The table that follows reports the distance to the site's neighbours, maximum gap near the Fermi level and change in volume per atom of 11 point defects in crystals that contain tellurium, each calculated with PBE in VASP.

```
crystal       crystal structure                      defect  mean distance to neighbours (Å)  max. gap near the Fermi level (eV)  change in volume (%)
Cd6Te2SeS3                 P31m  Br-doped, cell of 36 atoms                             3.01                                0.30                  2.67
CdTe                   wurtzite  In-doped, cell of 36 atoms                             2.95                                0.45                  1.08
MgTe                   wurtzite  Ga-doped, cell of 36 atoms                             2.85                                1.27                  0.28
TeO3                       R-3c  Cl-doped, cell of 32 atoms                             2.40                                0.83                  5.25
Zn2Cd4Te3Se3                 Cm                      25% Al                             2.59                                0.35                 -1.48
Pb3TeSeS                   P3m1  Bi-doped, cell of 24 atoms                             3.22                                0.26                 -0.40
MgZnTe2                   P-4m2  As-doped, cell of 32 atoms                             2.52                                1.39                 -1.46
PbTe                  rock salt   I-doped, cell of 32 atoms                             3.41                                0.68                  0.92
MgZn3Te4                  P-43m                    8.33% Ga                             2.81                                0.87                  1.40
Mg2BeCd2Te5                 R3m                    6.67% As                             2.61                                1.23                 -1.76
ZnCdTeSe                    R3m  Cl-doped, cell of 28 atoms                             2.79                                0.53                  1.73
```

No clear connection between the maximum gap near the Fermi level and the change in volume per atom emerges from these values. Among these crystals, Cl-doped TeO3 has the largest change in volume per atom at 5.25 %, while Mg2BeCd2Te5 with 6.67% As has the smallest at -1.76 %.